Calculations with r2SCAN in VASP give the effective electron mass and density for the 12 crystals of space group Cm in the table below.

```
crystal        electron mass (mₑ)  density (g/cm³)
YSc2InN4                    0.424            5.764
MnCdS2                      0.244            4.088
YSc4AlN6                    0.254            4.574
Cd6TeSe5                    0.094            5.535
Zn3HgSe2S2                  0.122            5.671
In4As3P                     0.027            5.343
Sc3AlGaN5                   0.407            4.772
ScAl2Ga2InN6                0.249            4.947
Mg2In2CdSiO8                0.298            5.423
Cd6Te3SeS2                  0.107            5.420
AlIn5As6                    0.031            5.291
AlGa2In3As2P4               0.099            4.578
```

We find no clear connection between the density and the effective electron mass of these crystals. The 3 crystals that contain selenium have a mean density of 5.542 g/cm³, the others one of 4.976 g/cm³. Of all the crystals in the table, YSc2InN4 has the highest density, 5.764 g/cm³, and MnCdS2 the lowest, 4.088 g/cm³.